Table of density, net spin moment per atom, density of states near the Fermi level and volume per atom for crystals of space group Pm-3m

The density, net spin moment per atom, density of states near the Fermi level and volume per atom given here for 14 crystals of space group Pm-3m come from PBEsol calculations in GPAW.

<table>
<tr><th>crystal</th><th>density (g/cm³)</th><th>net moment per atom (μB)</th><th>DOS within 0.2 eV of the Fermi level (states/eV per atom)</th><th>volume per atom (Å³)</th></tr>
<tr><td>InFe3C</td><td>8.7</td><td>0.660</td><td>0.91</td><td>11.192</td></tr>
<tr><td>Fe4C</td><td>7.5</td><td>1.589</td><td>1.01</td><td>10.399</td></tr>
<tr><td>Ni4N</td><td>8.3</td><td>0.286</td><td>1.54</td><td>9.949</td></tr>
<tr><td>GaFe3C</td><td>7.9</td><td>0.618</td><td>0.88</td><td>10.420</td></tr>
<tr><td>HfCo3C</td><td>11.1</td><td>0.155</td><td>0.87</td><td>10.950</td></tr>
<tr><td>Co3PbC</td><td>11.5</td><td>0.335</td><td>0.84</td><td>11.409</td></tr>
<tr><td>TiFe3N</td><td>7.4</td><td>0.262</td><td>0.79</td><td>10.280</td></tr>
<tr><td>Fe3ReN</td><td>11.6</td><td>0.898</td><td>1.43</td><td>10.485</td></tr>
<tr><td>Hf3CrN4</td><td>12.2</td><td>0.380</td><td>0.33</td><td>10.986</td></tr>
<tr><td>HfCr3N4</td><td>8.4</td><td>1.011</td><td>0.48</td><td>9.603</td></tr>
<tr><td>Mn3SnC</td><td>8.6</td><td>0.598</td><td>0.74</td><td>11.410</td></tr>
<tr><td>Mn3AlC</td><td>6.3</td><td>0.741</td><td>0.71</td><td>10.700</td></tr>
<tr><td>Co3SnC</td><td>9.3</td><td>0.288</td><td>0.82</td><td>10.967</td></tr>
<tr><td>Ti3CrN4</td><td>5.7</td><td>0.288</td><td>0.39</td><td>9.134</td></tr>
</table>

The net spin moment per atom is largest for Fe4C and smallest for HfCo3C, at 1.589 μB and 0.155 μB. Across these crystals, net spin moment per atom and density of states near the Fermi level vary without a clear connection. Ni4N and Co3SnC have nearly the same net spin moment per atom (0.286 μB and 0.288 μB) but clearly different density of states near the Fermi level (1.54 states/eV per atom and 0.82 states/eV per atom). Crystals that contain cobalt (3 in the table) average 0.259 μB in net spin moment per atom, the remaining ones 0.666 μB.